## Elastic constant C13 and refractive index of crystals that contain zinc

PBEsol calculations performed in VASP provide the elastic constant C13 and refractive index of the 16 crystals that contain zinc collected here. The mean atomic mass is included for reference. It is derived from the formula rather than from the calculations.

| crystal | structure | C13 (GPa) | long-wavelength refractive index | mean atomic mass (u) |
|---|---|---|---|---|
| Mg3ZnO4 | P4/mmm | 108 | 1.9 | 25.3 |
| TiZnN2 | P3m1 | 116 | 3.5 | 35.3 |
| ZnSiO3 | R-3 | 100 | 2.0 | 28.3 |
| ZnGa2Se4 | I-4 | 33 | 2.8 | 74.4 |
| MgZn2BeTe4 | P3m1 | 27 | 2.8 | 84.3 |
| Zn2BeSeS2 | I-4m2 | 63 | 2.5 | 47.1 |
| MgZnO2 | R3m | 84 | 2.0 | 30.4 |
| CaZnTeSe | R3m | 30 | 2.5 | 78.0 |
| MgZnTe2 | P3m1 | 27 | 2.7 | 86.2 |
| ZnGa2S4 | I-4 | 37 | 2.5 | 47.6 |
| HfZnN2 | I4_1/amd | 148 | 3.1 | 68.0 |
| Mg4ZnO5 | I4/m | 105 | 1.9 | 24.3 |
| HfZn2SiO6 | R3 | 149 | 2.1 | 43.3 |
| ZnAg2SiS4 | I-4 | 64 | 2.6 | 54.7 |
| ZnCdSi2O6 | R3 | 55 | 2.0 | 33.0 |
| MgZn3S4 | P3m1 | 46 | 2.3 | 43.6 |

HfZn2SiO6 and MgZn3S4 have nearly the same mean atomic mass (43.3 u and 43.6 u) but clearly different elastic constants C13 (149 GPa and 46 GPa). A higher mean atomic mass is, for most entries, accompanied by a lower elastic constant C13. One exception concerns HfZnN2 and ZnCdSi2O6. The mean atomic mass is higher for HfZnN2 (68.0 u) than for ZnCdSi2O6 (33.0 u), whereas the elastic constant C13 is higher for HfZnN2 (148 GPa) than for ZnCdSi2O6 (55 GPa). HfZn2SiO6 and ZnSiO3 form another such case. With 43.3 u, HfZn2SiO6 has a higher mean atomic mass than ZnSiO3 with 28.3 u, but its elastic constant C13 is higher, at 149 GPa against 100 GPa. The mean elastic constant C13 is 28 GPa for the 3 crystals that contain tellurium and 85 GPa for all other crystals in the table.